Table of maximum atomic spin moments for crystals that contain vanadium

For 11 crystals that contain vanadium, the maximum atomic spin moments were calculated with PBE using Quantum ESPRESSO and are given below. The column of mean atomic mass is taken from the formulae and does not depend on the calculations.

| crystal | max. spin moment of an atom (μB) | mean atomic mass (u) |
|---|---|---|
| HfV2IrO8 (C2/m) | 0.480 | 50.05 |
| VZnSO2 (P4/mmm) | 0.563 | 36.08 |
| Zr2HfVO8 (Pmm2) | 0.890 | 44.99 |
| La2VRuO6 (P4/mmm) | 1.023 | 52.58 |
| Nb2VWO8 (Pmmm) | 1.362 | 45.72 |
| HfVN2 (Pmmm) | 1.534 | 64.36 |
| Ta2VO6 (Cmmm) | 1.633 | 56.54 |
| V2Te3 (R-3) | 2.025 | 96.94 |
| VNi3N (Pm-3m) | 2.067 | 48.21 |
| Lu2VCrO6 (P4/mmm) | 2.175 | 54.89 |
| VS (R-3m) | 2.176 | 41.50 |

No clear relation between the mean atomic mass and the maximum atomic spin moment is apparent in this table. The maximum atomic spin moment ranges from 0.480 μB for HfV2IrO8 to 2.176 μB for VS.